Results for crystals of space group Imm2: band gaps

The band gaps shown here for 12 crystals of space group Imm2 come from TASK calculations run in VASP. Before these calculations, all structures had been relaxed with r2SCAN. The mean atomic mass isn't a calculated result. It follows directly from the formula.

| crystal | band gap (eV) | mean atomic mass (u) |
|---|---|---|
| Ga2S3 | 2.866 | 47.13 |
| Ga2Se2S | 2.638 | 65.89 |
| Ga2InP3 | 2.325 | 57.86 |
| In2Se2S | 1.982 | 83.93 |
| ZnCdHgS3 | 1.848 | 79.09 |
| Ga2Se3 | 1.834 | 75.27 |
| Ga2InN3 | 1.600 | 49.38 |
| Ga2InAs3 | 1.044 | 79.84 |
| Ga2Te3 | 1.027 | 104.45 |
| NaLi2Lu3Rh3Sb3 | 0.810 | 102.98 |
| GaIn4Sb2P3 | 0.596 | 86.54 |
| Cu2SnTe3 | 0.000 | 104.77 |

The largest band gap in the table belongs to Ga2S3, at 2.866 eV, and the smallest band gap belongs to Cu2SnTe3, at 0.000 eV. In most cases, the crystals with a higher mean atomic mass show a smaller band gap. In2Se2S doesn't follow this tendency: its mean atomic mass is higher than that of Ga2InN3 (83.93 u against 49.38 u), yet its band gap is larger (1.982 eV against 1.600 eV). Here the band gap falls steadily as one element moves down its group: Ga2S3 2.866 eV, Ga2Se3 1.834 eV, Ga2Te3 1.027 eV.

Calculations like these don't show whether all of these crystals can actually be made, and some of them exist only on paper.